Properties of single layers: band gap, density of states near the Fermi level and energy above the bulk

The table below gives the band gap, density of states near the Fermi level and energy above the bulk of 8 single layers, all calculated with PBE+D3(BJ) in the unnamed plane-wave code.

```
crystal,band gap (eV),DOS within 0.2 eV of the Fermi level (states/eV per atom),energy above the bulk (J/m²)
CuSn3O4,0.0,0.097,0.42
Ca2CuBr2O2,0.0,0.120,0.34
TaSn2Se3S3,0.0,0.196,0.38
ZrSnSe4,0.0,0.204,0.39
SrHfTe6,0.0,0.375,0.52
In2Te3,0.0,0.389,0.53
NbWTe4,0.0,0.658,0.67
NbCoTe2,0.0,0.818,0.66
```

On the whole, the energy above the bulk is higher where the density of states near the Fermi level is higher. The tendency does not hold for TaSn2Se3S3 and CuSn3O4. With a density of states near the Fermi level of 0.196 states/eV per atom, TaSn2Se3S3 exceeds CuSn3O4 (0.097 states/eV per atom), while its energy above the bulk of 0.38 J/m² is lower than the 0.42 J/m² of CuSn3O4. The energy above the bulk ranges from 0.34 J/m² for Ca2CuBr2O2 to 0.67 J/m² for NbWTe4.